**Lattice parameter a and density of crystals of space group P4/nmm that contain sulfur**

The table lists 8 crystals of space group P4/nmm that contain sulfur with their lattice parameter a and density. We calculate all values with SevenNet-l3i5 in SevenNet 0.13.0.

| crystal | a (Å) | density (g/cm³) |
|---|---|---|
| Pb2SeS | 4.327 | 7.62 |
| Sn2SeS | 4.211 | 5.49 |
| LaCuSO | 3.996 | 6.12 |
| Cd2SeS | 3.991 | 6.23 |
| ThSO | 3.981 | 8.65 |
| ZrPbS | 3.968 | 8.60 |
| LuS2 | 3.796 | 7.07 |
| ZrSO | 3.628 | 5.49 |

A similar lattice parameter a does not mean a similar density. Cd2SeS has 3.991 Å and ZrPbS has 3.968 Å, but the density is 6.23 g/cm³ for Cd2SeS and 8.60 g/cm³ for ZrPbS. In this table the lattice parameter a and the density show no clear relation.